### Effective electron mass and minimum direct gap for a set of crystals of four elements

The values in the table below are the effective electron mass and minimum direct gap of 7 crystals of four elements, calculated with MGGAC using VASP. Before these calculations, the structures were relaxed with r2SCAN.

| crystal | electron mass (mₑ) | minimum direct gap (eV) |
|---|---|---|
| HfZn2SiO6 (R3) | 0.38 | 4.4 |
| HfSnPb2O6 (P4/mmm) | 0.29 | 3.0 |
| Al2Ag2SeS3 (C2) | 0.26 | 2.8 |
| ZnAlAsS (R3m) | 0.24 | 2.5 |
| ZnAg2SiS4 (Pmn2_1) | 0.26 | 2.3 |
| Al2Ga2InN5 (Imm2) | 0.23 | 2.2 |
| Y2AlInN4 (P3m1) | 0.21 | 1.7 |

The effective electron mass ranges from 0.21 mₑ for Y2AlInN4 up to 0.38 mₑ for HfZn2SiO6. The minimum direct gap and the effective electron mass broadly go together here, so that a larger minimum direct gap usually comes with a larger effective electron mass. An example that does not follow the pattern is ZnAlAsS, whose minimum direct gap of 2.5 eV exceeds the 2.3 eV of ZnAg2SiS4, while the effective electron mass of ZnAlAsS (0.24 mₑ) is smaller than that of ZnAg2SiS4 (0.26 mₑ). The mean effective electron mass is 0.23 mₑ for the 4 crystals that contain aluminium and 0.31 mₑ for all the others.

Keep in mind that these calculations say nothing about whether every one of these crystals can be made, and some are known only on paper.